We calculated the bulk modulus and band gap of 10 crystals of three elements with r2SCAN+rVV10, using VASP. The results are collected in the table.

| crystal | structure | bulk modulus (GPa) | band gap (eV) |
|---|---|---|---|
| HgPbTe2 | P4/mmm | 47.4 | 0.0 |
| Nb6AuPt | Pm-3 | 211.8 | 0.0 |
| HfRh3B | Pm-3m | 251.1 | 0.0 |
| SnPbO2 | P4/nmm | 39.2 | 0.6 |
| InSiTe3 | P-31m | 27.0 | 0.6 |
| SiSnC2 | P-6m2 | 79.5 | 0.7 |
| Ge2SeS | Pmc2_1 | 30.8 | 1.2 |
| ZrSiO4 | I-4m2 | 212.7 | 3.8 |
| ZrHfO4 | I-4m2 | 196.6 | 4.6 |
| LaOF | half-Heusler | 132.6 | 5.4 |

We see no clear connection between the bulk modulus and the band gap of these crystals. No crystal in the table exceeds the bulk modulus of HfRh3B, which is 251.1 GPa, and none falls below that of InSiTe3, which is 27.0 GPa. With a bulk modulus of 211.8 GPa for Nb6AuPt and 212.7 GPa for ZrSiO4, the two are almost equal in bulk modulus. Their band gap, however, differs clearly: 0.0 eV against 3.8 eV.